# Table of minimum direct gaps, crystals that contain strontium

For 10 crystals that contain strontium, the minimum direct gaps were calculated with PBE using CP2K 2026.2. The results are collected in the following table. The crystal structures were relaxed beforehand with PBEsol. The mean atomic mass is not a product of the calculations. It is fixed by the chemical formula.

| crystal | mean atomic mass (u) | minimum direct gap (eV) |
|---|---|---|
| SrCaHf2O6 (Pmm2) | 58 | 4.047 |
| Sr3HfSnO7 (I4mm) | 56 | 3.458 |
| Sr2HfPbO6 (Pmm2) | 66 | 1.574 |
| SrO (rock salt) | 52 | 3.347 |
| SrHfO3 (Pnma) | 63 | 4.352 |
| Sr2OsH6 (Fm-3m) | 41 | 2.522 |
| SrHf2SnO6 (P4/mmm) | 66 | 3.009 |
| SrCaHf2O6 (Fm-3m) | 58 | 3.764 |
| SrSn2PbO6 (P4/mmm) | 63 | 2.037 |
| Sr5Br8Cl2 (P4/n) | 77 | 4.556 |

Sr5Br8Cl2 shows the largest minimum direct gap, 4.556 eV, whereas Sr2HfPbO6 shows the smallest, 1.574 eV. The mean atomic mass and the minimum direct gap do not appear to be related in any clear way here.